The table below gives the densities of 18 crystals that contain tellurium, calculated with HSE06 in VASP 6.6.1. The column for mean atomic mass follows from each formula alone and is independent of the calculations.

```
crystal             mean atomic mass (u)  density (g/cm³)
Mg5TeS4 (I4/m)                     37.74              3.3
Mg5TeSeS3 (Cm)                     42.43              3.6
Na3TeF (Pm-3m)                     43.11              3.5
MgCdTe2 (Pmc2_1)                   97.98              4.7
MgCdTe2 (R3m)                      97.98              4.7
Ag2HgSiTe2SeO (Cm)                 99.32              6.0
Cd4Te2SeS (Cm)                    101.98              5.4
MgCd2Te3 (P3m1)                   105.32              5.0
Sb3As5Te6 (Pm)                    107.53              6.3
Cu2HgSnTe4 (C2)                   119.60              6.5
LiGaHg2Te4 (I-4)                  123.53              6.3
Cd3PbTe4 (P-43m)                  131.85              5.7
SnPbTeSe (Pm)                     133.12              6.8
Sn2PbTe3 (P-3m1)                  137.90              7.0
Pb8Te3SeS4 (Pm)                   140.48              7.8
MgHg2PbTe4 (R3m)                  142.89              6.3
SnPbTe2 (R3m)                     145.28              6.9
HgTe (P6_422)                     164.09              8.6
```

The highest density in the table belongs to HgTe (8.6 g/cm³). The lowest density belongs to Mg5TeS4 (3.3 g/cm³). On balance, a higher density goes with a higher mean atomic mass in this set. An exception is Sb3As5Te6 compared with Cd3PbTe4: although the density of Sb3As5Te6 is higher (6.3 g/cm³ against 5.7 g/cm³), its mean atomic mass is lower (107.53 u against 131.85 u). Although its atoms are heavier, Cd3PbTe4 is the less dense of the two because they take up more room, 38.43 Å³ per atom against 28.51 Å³ for Sb3As5Te6. Averaged over the 6 crystals that contain magnesium, the density is 4.6 g/cm³. For the remaining crystals the average is 6.4 g/cm³.